For a first look at crystals with the hcp structure, the table shows the density of states near the Fermi level and Fermi velocity of 6 of them, as calculated with rSCAN in Quantum ESPRESSO 7.5. Before these calculations, the crystal structures had been relaxed with a different method, PBEsol.

```
crystal  DOS within 0.2 eV of the Fermi level (states/eV per atom)  mean Fermi velocity (×10⁵ m/s)
Y                                                            1.805                           2.837
Tc                                                           0.915                           5.365
Ti                                                           0.846                           3.102
Ru                                                           0.765                           6.827
Re                                                           0.729                           5.270
Li                                                           0.453                           8.295
```

Crystals with a higher density of states near the Fermi level mostly have a lower Fermi velocity. Here is one case that does not fit: the density of states near the Fermi level is 0.915 states/eV per atom for Tc and 0.846 states/eV per atom for Ti, while the Fermi velocity is 5.365 ×10⁵ m/s for Tc and 3.102 ×10⁵ m/s for Ti, so Tc has the higher Fermi velocity of the two. The highest Fermi velocity belongs to Li (8.295 ×10⁵ m/s), and the lowest to Y (2.837 ×10⁵ m/s).